For 9 crystals that contain niobium, the density, volume per atom and formation energy were calculated with PBEsol in VASP and are given in the table.

| crystal | structure | density (g/cm³) | volume per atom (Å³) | formation energy (eV/atom) |
|---|---|---|---|---|
| NbAlSi2O8 | I-4m2 | 4.3 | 9.72 | -2.79 |
| Nb2B | CdI2 type | 7.6 | 14.34 | -0.31 |
| Ti3NbN4 | R-3m | 6.3 | 9.60 | -1.78 |
| ZrNb6N7 | R-3m | 8.3 | 10.66 | -1.32 |
| TiNbSi4 | F222 | 5.0 | 14.10 | -0.67 |
| TiNbCr2C2 | P4mm | 6.8 | 10.99 | -0.52 |
| Ta3Nb2VN6 | P31m | 10.9 | 10.97 | -1.34 |
| BaNb2PbO6 | Fm-3m | 7.8 | 13.33 | -2.56 |
| ZrNb3Si4 | Pmm2 | 6.3 | 15.91 | -0.45 |

The values of volume per atom span from 15.91 Å³ for ZrNb3Si4 down to 9.60 Å³ for Ti3NbN4. Crystals with a higher formation energy tend to have a larger volume per atom.

The tendency does not hold for ZrNb6N7 and BaNb2PbO6. Although ZrNb6N7 has a higher formation energy, -1.32 eV/atom against -2.56 eV/atom, its volume per atom of 10.66 Å³ is smaller than the 13.33 Å³ of BaNb2PbO6. Crystals that contain nitrogen, 3 in number, have a mean volume per atom of 10.41 Å³, while the rest average 13.06 Å³.